Here you find calculated ionisation energy, electron affinity and band gap for 8 films that contain silicon. The method is MS2, and the program is VASP 6.6.1. Before these calculations, the structures were relaxed with a different method, PBE.

| crystal | crystal structure | film | ionisation energy (eV) | electron affinity (eV) | band gap (eV) |
|---|---|---|---|---|---|
| SiO2(100) | rutile | 8.5 Å | 8.9 | 3.90 | 5.05 |
| SiGeO4(010) | P2_12_12 | 7.0 Å | 7.4 | 4.36 | 3.08 |
| SiS2(110) | I-42d | 14.0 Å | 7.0 | 4.16 | 2.85 |
| HfSiO4(010) | Cmmm | 13.1 Å | 7.4 | 5.58 | 1.81 |
| Si4GeSn(100) | Imm2 | 6.0 Å, H-capped | 4.9 | 3.34 | 1.53 |
| Si3N4(0001) | P6_3/m | 4.4 Å | 5.9 | 4.43 | 1.48 |
| TiSiC2(11-20) | P3m1 | 9.7 Å | 4.3 | 3.14 | 1.14 |
| Mg4SiGe(11-20) | R-3m | 9.0 Å | 3.9 | 3.17 | 0.77 |

As a rule, a larger band gap comes with a higher ionisation energy. There may be exceptions. Not all crystals follow it. SiS2(110) has a larger band gap than HfSiO4(010), 2.85 eV versus 1.81 eV. Its ionisation energy, however, is lower: 7.0 eV versus 7.4 eV.